**Calculated band gaps for crystals that contain oxygen**

For 12 crystals that contain oxygen, we calculated the band gaps with PW91, using ABINIT. The results are collected in the table that follows. The crystal structures used here had been relaxed beforehand with a different method, PBE. The mean atomic mass was not computed in the calculations but derived from the formula.

\begin{tabular}{lrrr}
\hline
crystal & structure & mean atomic mass (u) & band gap (eV) \\
\hline
LaGa2BiO6 & R3 & 58.3 & 2.95 \\
GaIn3O6 & R3 & 51.0 & 1.15 \\
Y2Si2O7 & C2/m & 31.5 & 4.88 \\
NbGeAsO6 & P312 & 37.4 & 0.93 \\
Ta2O5 & Cmmm & 63.1 & 2.21 \\
GeO2 & Cc & 34.9 & 3.34 \\
ZrO2 & P4\_2/nmc & 41.1 & 4.03 \\
SiCO4 & C2 & 17.3 & 4.68 \\
CaSeO4 & I4\_1/a & 30.5 & 3.23 \\
SiO2 & Cc & 20.0 & 5.63 \\
In2O3 & R3m & 55.5 & 0.43 \\
Cs6Cl4O & R-3c & 86.8 & 2.06 \\
\hline
\end{tabular}

The largest band gap belongs to SiO2 (5.63 eV), while In2O3 has the smallest (0.43 eV). There is a general tendency in the table for a higher mean atomic mass to go along with a smaller band gap. Compare LaGa2BiO6 and NbGeAsO6: the mean atomic mass is higher for LaGa2BiO6 (58.3 u, against 37.4 u), while the band gap is larger (2.95 eV, against 0.93 eV). Of the crystals in the table, 3 contain silicon. Their mean band gap is 5.06 eV, against 2.26 eV for the others.